Below: maximum gap near the Fermi level and outward shift of the neighbours for 6 point defects in crystals that contain arsenic, as calculated with PBE in VASP 6.6.1.

| crystal | crystal structure | defect | max. gap near the Fermi level (eV) | mean outward shift of neighbours (Å) |
|---|---|---|---|---|
| Al5GaAsP5 | Pmm2 | P-on-Al antisite (next to 1 As and 3 P), cell of 24 atoms | 0.520 | 0.0 |
| Al3Sb2As | Imm2 | Al-on-Sb antisite, −1% biaxial strain in the (001) plane, cell of 30 atoms | 0.606 | -0.1 |
| Al5In2As6P | Cm | P-on-Al antisite (site 1 of 5), cell of 28 atoms | 0.247 | 0.0 |
| Al2AsP | R3m | As-on-P antisite, cell of 28 atoms | 1.416 | 0.1 |
| Al5As3P2 | R3m | As-on-P antisite (site 1 of 2), cell of 40 atoms | 1.354 | 0.1 |
| Al2In3As2P3 | R3m | As vacancy (next to 4 Al), cell of 29 atoms | 0.230 | -0.2 |

The maximum gap near the Fermi level was largest for the As-on-P antisite in Al2AsP (1.416 eV) and smallest for the As vacancy in Al2In3As2P3 (0.230 eV). The table showed a tendency for the maximum gap near the Fermi level to be larger in crystals whose outward shift of the neighbours was larger. Against this tendency, the maximum gap near the Fermi level of the P-on-Al antisite in Al5In2As6P (0.247 eV) was smaller than that of the Al-on-Sb antisite in Al3Sb2As (0.606 eV), even though the P-on-Al antisite in Al5In2As6P had the larger outward shift of the neighbours (0.0 Å against -0.1 Å).